We calculated the mean nearest-neighbour distance and shear modulus of 9 crystals with the fcc structure with rVV10. The calculations used VASP 6.6.1. The table gives the results.

| crystal | mean nearest-neighbour distance (Å) | shear modulus (GPa) |
|---|---|---|
| Re | 2.7940 | 178.06 |
| Tc | 2.7605 | 131.26 |
| Ni | 2.5014 | 90.14 |
| Cu | 2.5824 | 48.18 |
| Pd | 2.8144 | 40.08 |
| Al | 2.8497 | 33.84 |
| Ag | 2.9497 | 26.78 |
| Au | 2.9775 | 16.28 |
| Li | 3.0268 | 5.89 |

The largest mean nearest-neighbour distance in the table belongs to Li (3.0268 Å). The smallest mean nearest-neighbour distance belongs to Ni (2.5014 Å). The mean nearest-neighbour distance largely runs against the shear modulus. Crystals with a higher shear modulus mostly show a smaller mean nearest-neighbour distance. An exception is Re. Its shear modulus of 178.06 GPa is higher than the 90.14 GPa of Ni. Its mean nearest-neighbour distance of 2.7940 Å is larger than the 2.5014 Å of Ni.